**Computed lattice parameter a and density across crystals with the Heusler structure**

Set: 11 crystals with the Heusler structure. Quantities: lattice parameter a and density. Source: SevenNet-0 calculations in SevenNet.

```
crystal  a (Å)  density (g/cm³)
LiZn2Pt  6.112              9.7
NbMn2Al  6.003              7.1
CuPd2Sn  6.325             10.4
MnAlNi2  5.782              6.8
Ir2SiGe  6.123             14.0
LiSc2Pt  6.618              6.7
LiMnPd2  6.133              7.9
MnCd2Rh  6.523              9.2
MnCo2Ge  5.734              8.6
MnPd2Sb  6.479              9.5
LiLu2Pt  6.889             11.2
```

No clear trend links the lattice parameter a to the density here. Of all entries, LiLu2Pt shows the largest lattice parameter a, 6.889 Å. At the other end is MnCo2Ge, with 5.734 Å. Mean lattice parameter a: 6.540 Å for the 3 crystals that contain platinum, 6.138 Å for the others.